Calculations with PET-OMat-S in UPET supplied the volume per atom, formation energy and density shown here for 8 crystals that contain sodium. The mean atomic mass needs no calculation beyond the formula itself.

<table>
<tr><th>crystal</th><th>volume per atom (Å³)</th><th>formation energy (eV/atom)</th><th>density (g/cm³)</th><th>mean atomic mass (u)</th></tr>
<tr><td>NaGeI3 (R3m)</td><td>47.58</td><td>-0.736</td><td>3.33</td><td>95.3</td></tr>
<tr><td>NaCuB2Te4 (I422)</td><td>22.48</td><td>0.187</td><td>5.71</td><td>77.3</td></tr>
<tr><td>NaBiS2 (R-3m)</td><td>24.41</td><td>-0.749</td><td>5.04</td><td>74.0</td></tr>
<tr><td>NaSb (rock salt)</td><td>31.03</td><td>0.238</td><td>3.87</td><td>72.4</td></tr>
<tr><td>NaCuBr2 (R-3m)</td><td>23.01</td><td>-0.903</td><td>4.44</td><td>61.6</td></tr>
<tr><td>NaCrWS4 (P2/m)</td><td>20.25</td><td>-0.703</td><td>4.54</td><td>55.3</td></tr>
<tr><td>NaLiSe2 (P-6m2)</td><td>23.03</td><td>-0.840</td><td>3.39</td><td>47.0</td></tr>
<tr><td>K3NaFeCl6 (R-3m)</td><td>30.00</td><td>-1.713</td><td>2.06</td><td>37.2</td></tr>
</table>

Density and volume per atom tend to move in opposite directions here: where the density is higher, the volume per atom is usually smaller. Consider NaBiS2 and NaCuBr2. Although the density of NaBiS2 is higher (5.04 g/cm³ against 4.44 g/cm³), its volume per atom is larger: 24.41 Å³ against 23.01 Å³. NaBiS2 is the denser of the two even though its volume per atom is larger. The reason is atomic mass: its atoms average 74.0 u, against 61.6 u for NaCuBr2. Density is mean atomic mass over volume per atom, so the heavier atoms outweigh the extra room. Similar density need not mean similar volume per atom: NaGeI3 (3.33 g/cm³, 47.58 Å³) and NaLiSe2 (3.39 g/cm³, 23.03 Å³) show this.